For 7 crystals of space group Ibam, we calculated the band gap and mean nearest-neighbour distance with r2SCAN, using VASP 6.6.1. The results are collected in the following table. The column with the mean atomic mass needs no calculation, since the formula alone determines it.

| crystal | band gap (eV) | mean atomic mass (u) | mean nearest-neighbour distance (Å) |
|---|---|---|---|
| W | 0.0 | 184 | 2.619 |
| Sr2Au3PdGe4 | 0.0 | 116 | 2.731 |
| Cs2SnAs2 | 1.3 | 107 | 3.107 |
| Rb2SnAs2 | 1.2 | 88 | 3.010 |
| K2SnAs2 | 1.3 | 69 | 2.933 |
| Na2SnAs2 | 1.0 | 63 | 2.741 |
| Ti | 0.0 | 48 | 2.744 |

In most cases, the crystal with the larger band gap also has the larger mean nearest-neighbour distance. This does not hold for K2SnAs2 and Rb2SnAs2. The band gap of K2SnAs2 is larger (1.3 eV against 1.2 eV), but its mean nearest-neighbour distance of 2.933 Å is smaller than the 3.010 Å of Rb2SnAs2. The largest mean nearest-neighbour distance in the table belongs to Cs2SnAs2, with 3.107 Å, and the smallest to W, with 2.619 Å. The mean nearest-neighbour distance increases step by step through the series Na2SnAs2 2.741 Å, K2SnAs2 2.933 Å, Rb2SnAs2 3.010 Å, Cs2SnAs2 3.107 Å.